Point defects in crystals that contain cadmium and their calculated distance to the site's neighbours, maximum gap near the Fermi level and change in volume per atom

We calculated the distance to the site's neighbours, maximum gap near the Fermi level and change in volume per atom of 10 point defects in crystals that contain cadmium using PBEsol as implemented in the unnamed plane-wave code, and the results are collected in the following table.

```
crystal,crystal structure,defect,mean distance to neighbours (Å),max. gap near the Fermi level (eV),change in volume (%)
In2CdO4,spinel,6.25% Mg,2.129,1.02,-0.8
BeCdGe2As4,I-4,"Si-doped, cell of 40 atoms",2.392,0.40,-0.5
Cs4CdAsP,R3m,"Li-doped, cell of 28 atoms",2.397,0.61,-0.9
YCd2BiBr2O4,Pm,12.5% S,2.508,2.43,-1.2
Zn2CdS3,I-4m2,"Cl-doped, cell of 30 atoms",2.618,1.45,2.1
ZnCdHgS3,Cm,"Cl-doped, cell of 36 atoms",2.759,0.61,1.7
Cd3TeSe2,Cmc2_1,"Cl-doped, cell of 36 atoms",2.803,0.56,1.2
SrCd2AsP,P4mm,12.5% Ag,2.840,0.61,-1.4
ZnCdTe2,P3m1,8.33% In,2.855,0.57,0.8
Mg2CdHgTe4,P3m1,"In-doped, cell of 32 atoms",2.890,0.55,1.1
```

Within this table, the change in volume per atom and the distance to the site's neighbours show no clear relation to each other. The change in volume per atom ranges from -1.4 % for SrCd2AsP with 12.5% Ag to 2.1 % for Cl-doped Zn2CdS3. A mean change in volume per atom of 1.5 % is found for the 3 crystals that contain zinc, against -0.4 % for the remaining crystals.